# Density, volume per atom and band gap for a set of crystals of three elements

Calculated density, volume per atom and band gap are given for 10 crystals of three elements. The calculations used r2SCAN and were run in VASP. The column of mean atomic mass is included for reference and is determined by composition alone.

```
crystal           density (g/cm³)  volume per atom (Å³)  mean atomic mass (u)  band gap (eV)
TaNbAs2 (Pm)                 8.78                20.026                 105.9           0.00
Au3BiSe4 (C2/m)              9.78                23.676                 139.5           0.00
RhIrMo6 (P-4m2)             11.80                15.319                 108.9           0.00
HgCdTe2 (P-4m2)              6.66                35.410                 142.1           0.27
VInO4 (Cmmm)                 5.64                11.283                  38.3           0.91
B3As2P (Imm2)                4.55                12.979                  35.5           1.32
NaBC (P6_3/mmc)              2.68                 9.453                  15.3           1.37
MgCd2S3 (Pmn2_1)             3.91                24.446                  57.6           2.02
MgIn2O4 (spinel)             5.89                12.810                  45.4           2.58
Na2ZnBr4 (Pnma)              3.47                29.456                  61.6           4.50
```

A higher density mostly goes with a smaller band gap in this set. The tendency does not hold for MgIn2O4 compared with B3As2P. With a higher density (5.89 g/cm³, against 4.55 g/cm³ for B3As2P), MgIn2O4 has a larger band gap, 2.58 eV against 1.32 eV.